Calculated density and mean nearest-neighbour distance of crystals that contain tantalum

Calculations with PET-OMat-S in UPET give the density and mean nearest-neighbour distance of 12 crystals that contain tantalum, collected in the table. The mean atomic mass is not a calculated result but follows from the chemical formula.

```json
[
  {"crystal": "ZrTa2", "structure": "cubic Laves", "mean atomic mass (u)": 151, "density (g/cm³)": 12.35, "mean nearest-neighbour distance (Å)": 2.94},
  {"crystal": "Ti3Ta", "structure": "Fm-3m", "mean atomic mass (u)": 81, "density (g/cm³)": 7.77, "mean nearest-neighbour distance (Å)": 2.82},
  {"crystal": "TaPd3", "structure": "I4/mmm", "mean atomic mass (u)": 125, "density (g/cm³)": 13.33, "mean nearest-neighbour distance (Å)": 2.78},
  {"crystal": "Cs2Ta2Se3S3", "structure": "P3m1", "mean atomic mass (u)": 96, "density (g/cm³)": 5.04, "mean nearest-neighbour distance (Å)": 2.68},
  {"crystal": "TaNbC2", "structure": "Pmm2", "mean atomic mass (u)": 74, "density (g/cm³)": 10.59, "mean nearest-neighbour distance (Å)": 2.27},
  {"crystal": "ZrTa2Nb2N5", "structure": "R3m", "mean atomic mass (u)": 71, "density (g/cm³)": 10.54, "mean nearest-neighbour distance (Å)": 2.21},
  {"crystal": "Ta5MoC3N3", "structure": "P3m1", "mean atomic mass (u)": 90, "density (g/cm³)": 13.80, "mean nearest-neighbour distance (Å)": 2.20},
  {"crystal": "TaNbCN", "structure": "R3m", "mean atomic mass (u)": 75, "density (g/cm³)": 11.09, "mean nearest-neighbour distance (Å)": 2.20},
  {"crystal": "TaNb2CN2", "structure": "Immm", "mean atomic mass (u)": 68, "density (g/cm³)": 10.04, "mean nearest-neighbour distance (Å)": 2.18},
  {"crystal": "TaRuN2", "structure": "P-6m2", "mean atomic mass (u)": 78, "density (g/cm³)": 12.05, "mean nearest-neighbour distance (Å)": 2.18},
  {"crystal": "Ca2TaBiO6", "structure": "I4/m", "mean atomic mass (u)": 57, "density (g/cm³)": 6.51, "mean nearest-neighbour distance (Å)": 2.13},
  {"crystal": "TaVCN", "structure": "R3m", "mean atomic mass (u)": 64, "density (g/cm³)": 10.56, "mean nearest-neighbour distance (Å)": 2.12}
]
```

Among these crystals, the mean nearest-neighbour distance of ZrTa2 is largest, at 2.94 Å. That of TaVCN is smallest, at 2.12 Å. In most cases, the mean atomic mass is higher where the mean nearest-neighbour distance is larger. Compared with TaRuN2, ZrTa2Nb2N5 has a larger mean nearest-neighbour distance, 2.21 Å against 2.18 Å, and nevertheless a lower mean atomic mass, 71 u against 78 u.